This table covers 10 point defects in crystals that contain magnesium. Its columns hold the maximum shift of a host atom, outward shift of the neighbours and defect formation energy, which we obtain from SevenNet-0+D3(BJ) calculations in SevenNet.

| crystal | crystal structure | defect | max. shift of a host atom (Å) | mean outward shift of neighbours (Å) | defect formation energy (eV) |
|---|---|---|---|---|---|
| MgZn5O6 | P3m1 | Mg-on-Zn antisite (site 5 of 5), cell of 36 atoms | 0.02 | 0.0 | −2.52 |
| MgZn4SeS4 | R3m | Se-on-S antisite (site 3 of 4), cell of 30 atoms | 0.09 | 0.1 | 0.39 |
| MgHgSe2 | P3m1 | Se-on-Hg antisite, cell of 36 atoms | 0.09 | 0.0 | 1.08 |
| MgTe | wurtzite | Mg vacancy, cell of 35 atoms | 0.32 | −0.3 | 2.20 |
| MgZnO2 | P3m1 | Zn vacancy (site 3 of 3), cell of 47 atoms | 0.11 | 0.1 | 3.85 |
| MgZn4Se4S | R3m | Se vacancy (site 1 of 4), cell of 29 atoms | 0.76 | −0.6 | 3.92 |
| KMgF3 | cubic perovskite | F vacancy, cell of 39 atoms | 0.10 | 0.1 | 5.12 |
| Mg3Zn4O7 | R3m | O vacancy (site 4 of 7), cell of 41 atoms | 0.27 | −0.1 | 6.10 |
| Mg2Pd3O8 | P6_3mc | Mg vacancy (6-fold site), cell of 25 atoms | 1.23 | 0.0 | 6.66 |
| MgSiO3 | C2/m | Si vacancy, cell of 29 atoms | 0.82 | 0.2 | 10.93 |

The maximum shift of a host atom ranges from 0.02 Å for the Mg-on-Zn antisite in MgZn5O6 to 1.23 Å for the Mg vacancy in Mg2Pd3O8. Crystals with a larger maximum shift of a host atom mostly have a higher defect formation energy as well. The tendency fails for the Mg vacancy in MgTe against the F vacancy in KMgF3: the maximum shift of a host atom of the Mg vacancy in MgTe is larger (0.32 Å versus 0.10 Å), and still its defect formation energy is lower (2.20 eV versus 5.12 eV). Likewise, the Se vacancy in MgZn4Se4S has a larger maximum shift of a host atom than the O vacancy in Mg3Zn4O7 (0.76 Å against 0.27 Å), and still its defect formation energy of 3.92 eV is lower than the 6.10 eV we compute for the O vacancy in Mg3Zn4O7.

The defect energies assume neutral defects and atoms exchanged with the pure elements.